This table gathers 17 crystals that contain copper and gives the Poisson's ratio, longitudinal speed of sound and formation energy of each, as PET-MAD-S 1.6 predicts them in UPET.

\begin{tabular}{lrrr}
\hline
crystal & Poisson's ratio & longitudinal speed of sound (km/s) & formation energy (eV/atom) \\
\hline
CaCuAs (I4\_1md) & 0.263 & 4.76 & -0.898 \\
MgCuSe2 (P-6m2) & 0.388 & 4.14 & -0.695 \\
AlCuBrN (I2\_12\_12\_1) & 0.302 & 5.49 & -0.662 \\
Al3CuRu2 (P4/mmm) & 0.247 & 6.45 & -0.643 \\
Al2CuRh (C2/m) & 0.330 & 5.51 & -0.476 \\
TiCu2HgTe4 (I-42m) & 0.387 & 3.29 & -0.323 \\
Cu3AsS4 (I-42m) & 0.320 & 5.23 & -0.311 \\
CuAsS2 (Pnma) & 0.242 & 3.83 & -0.246 \\
Cd2Cu4Si2Te7Se (P1) & 0.344 & 3.58 & -0.184 \\
InCuTe2 (R-3m) & 0.351 & 3.37 & -0.181 \\
TiAl2Cu (P3m1) & 0.331 & 5.61 & -0.063 \\
NbAl3Cu3Mo (Pm) & 0.298 & 5.81 & -0.044 \\
InCuSn (R-3m) & 0.353 & 3.43 & -0.010 \\
Cu12SiGeSn2 (Fmm2) & 0.339 & 4.50 & 0.014 \\
Nb4Cu3 (P6/mmm) & 0.326 & 5.45 & 0.032 \\
NbCu (Cmcm) & 0.380 & 5.03 & 0.066 \\
Cu3Ir (Cu3Au type) & 0.326 & 4.73 & 0.066 \\
\hline
\end{tabular}

The formation energies scatter without a clear trend when we order the crystals by Poisson's ratio. The 3 crystals that contain niobium have a mean formation energy of 0.018 eV/atom, while the others average -0.329 eV/atom. The Poisson's ratio barely separates Al2CuRh (0.330) from TiAl2Cu (0.331). The formation energy does, with -0.476 eV/atom against -0.063 eV/atom.